### Table of lattice parameter c and mean nearest-neighbour distance for crystals of space group R-3

Listed are 6 crystals of space group R-3 with their lattice parameter c and mean nearest-neighbour distance, each calculated with optB88-vdW in VASP 6.6.1.

| crystal | c (Å) | mean nearest-neighbour distance (Å) |
|---|---|---|
| CoNiSe3 | 15.968 | 2.3746 |
| Ba2ScBiO6 | 14.573 | 2.2506 |
| CoNiS3 | 15.262 | 2.2458 |
| Sr2ScBiO6 | 14.149 | 2.1854 |
| Ca2ScBiO6 | 14.157 | 2.1488 |
| CoNiO3 | 13.129 | 1.8947 |

Of the crystals listed, CoNiSe3 has the largest lattice parameter c, at 15.968 Å, and CoNiO3 the smallest lattice parameter c, at 13.129 Å. On the whole, the lattice parameter c rises with the mean nearest-neighbour distance, though not in every case. The tendency does not hold for Ba2ScBiO6 and CoNiS3: the mean nearest-neighbour distance of Ba2ScBiO6 is larger (2.2506 Å against 2.2458 Å), but its lattice parameter c, 14.573 Å, is smaller than that of CoNiS3, 15.262 Å. Along the series CoNiO3 13.129 Å, CoNiS3 15.262 Å, CoNiSe3 15.968 Å, in which one element moves down its group, the lattice parameter c rises at every step.